**Calculated mean nearest-neighbour distance and density for crystals that contain selenium**

I ran PET-OMAD-S calculations in UPET for 18 crystals that contain selenium. The table gives their mean nearest-neighbour distance and density. The mean atomic mass column comes straight from the formula, not from any calculation.

| crystal | mean atomic mass (u) | mean nearest-neighbour distance (Å) | density (g/cm³) |
|---|---|---|---|
| Mg2SeS (Cm) | 39.91 | 2.48 | 2.73 |
| Mg3CdSe2S2 (Cmm2) | 50.92 | 2.49 | 3.41 |
| Mg3ZnSe3S (Cm) | 50.91 | 2.46 | 3.48 |
| Mg4TeSeS2 (Cmmm) | 45.99 | 2.69 | 3.76 |
| TeSeO6 (P6/mmm) | 37.82 | 1.87 | 4.46 |
| BeCd2SeS2 (Imm2) | 62.82 | 2.36 | 4.79 |
| ZnCd3Se4 (P3m1) | 89.81 | 2.56 | 5.59 |
| Zn2Cd2Te3Se (R3m) | 102.17 | 2.61 | 5.75 |
| ZnCd6Te6Se (Cm) | 113.17 | 2.71 | 5.80 |
| Ba2TiNbSe6 (P-3m1) | 88.93 | 2.75 | 5.89 |
| Cu3SbSe4 (I-42m) | 78.54 | 2.40 | 5.90 |
| CdCu2SnTeSe3 (Aem2) | 90.34 | 2.47 | 5.93 |
| CdSe (P3_121) | 95.69 | 2.62 | 6.44 |
| Fe2GeSeS2 (Pc) | 54.57 | 2.22 | 6.44 |
| GaAuSe2 (P3m1) | 106.16 | 2.47 | 7.08 |
| ZnHg3TeSe2S (Amm2) | 123.09 | 2.56 | 7.41 |
| ZnPb2SeS2 (P3m1) | 103.81 | 2.77 | 7.53 |
| TaNbSe3 (Pm) | 102.15 | 2.56 | 8.69 |

The density ranges from 2.73 g/cm³ for Mg2SeS to 8.69 g/cm³ for TaNbSe3. Crystals with a higher density mostly have a higher mean atomic mass as well. It is a tendency, not a strict rule. Against this, Fe2GeSeS2 has a higher density than Zn2Cd2Te3Se (6.44 g/cm³ against 5.75 g/cm³). Its mean atomic mass, 54.57 u, is lower than that of Zn2Cd2Te3Se, 102.17 u. You might expect Zn2Cd2Te3Se to be denser, given its heavier atoms. It is not. Its volume per atom is 29.526 Å³, while that of Fe2GeSeS2 is 14.071 Å³. Density is mass over that volume, and the larger volume wins out. ZnCd6Te6Se has a density of 5.80 g/cm³ and Cu3SbSe4 one of 5.90 g/cm³, nearly the same. The mean atomic mass is 113.17 u for ZnCd6Te6Se but 78.54 u for Cu3SbSe4.